The table below lists the calculated defect formation energy and density of states near the Fermi level of 8 point defects in crystals that contain germanium. All values were obtained with PBE in Quantum ESPRESSO.

```
crystal     crystal structure                                                                                       defect  defect formation energy (eV)  DOS within 0.4 eV of the Fermi level (states/eV per atom)
Ti2SiGe                  Pmmm                                            Si-on-Ti antisite (site 2 of 2), cell of 32 atoms                         1.578                                                      0.645
Hf2Ge                  I4/mcm                   Hf-on-Ge antisite, −2% biaxial strain in the (001) plane, cell of 24 atoms                         4.807                                                      0.598
TiReGe                  P-62m                                                   Ge vacancy (6-fold site), cell of 26 atoms                         2.814                                                      0.597
ZrTi3Si3Ge                 Pm                                                          Ti-on-Zr antisite, cell of 32 atoms                         0.303                                                      0.427
BaSrZn2Ge2              P-6m2                                                            Ge interstitial, cell of 25 atoms                         1.159                                                      0.359
GeSn                     P3m1                                         Ge vacancy (next to 3 Ge and 1 Sn), cell of 31 atoms                         0.736                                                      0.276
Si2GeC                    R3m  Ge-on-Si antisite (4-fold site), +0.5% biaxial strain in the (0001) plane, cell of 28 atoms                         0.580                                                      0.202
W2Si3Ge                  Amm2                             Ge-on-Si antisite (next to 3 Ge, 2 Si and 5 W), cell of 36 atoms                         0.689                                                      0.179
```

There is a general tendency for the density of states near the Fermi level to be higher in crystals whose defect formation energy is higher. Against this trend, the Ge vacancy in GeSn has a higher defect formation energy than the Ti-on-Zr antisite in ZrTi3Si3Ge (0.736 eV versus 0.303 eV), and still the density of states near the Fermi level of the Ge vacancy in GeSn is lower: 0.276 states/eV per atom against 0.427 states/eV per atom. At the upper end of the density of states near the Fermi level column stands the Si-on-Ti antisite in Ti2SiGe with 0.645 states/eV per atom. At the lower end stands the Ge-on-Si antisite in W2Si3Ge with 0.179 states/eV per atom.

All defects considered are neutral. Their energies are given for atoms exchanged with the pure elements.